Formation energy and mean nearest-neighbour distance of crystals of space group Pnma that contain nickel

This table gathers calculated formation energy and mean nearest-neighbour distance for 11 crystals of space group Pnma that contain nickel. The calculations were done in Quantum ESPRESSO 7.5 with PBEsol.

| crystal | formation energy (eV/atom) | mean nearest-neighbour distance (Å) |
|---|---|---|
| Ni2Ge | −0.3554 | 2.359 |
| NiGe | −0.3637 | 2.322 |
| YNi | −0.4122 | 2.655 |
| CoNiSi | −0.5449 | 2.291 |
| AlNi | −0.5608 | 2.445 |
| NiSi | −0.5926 | 2.265 |
| Ni2Si | −0.6100 | 2.299 |
| YAl3Ni | −0.6113 | 2.515 |
| TaNiB2 | −0.6919 | 2.000 |
| TiNiGe | −0.7460 | 2.423 |
| TiNiSi | −0.9071 | 2.375 |

Sorting by mean nearest-neighbour distance leaves the formation energy without a clear pattern. The mean nearest-neighbour distance is almost identical for Ni2Ge and TiNiSi, 2.359 Å against 2.375 Å, yet their formation energies differ clearly, −0.3554 eV/atom against −0.9071 eV/atom.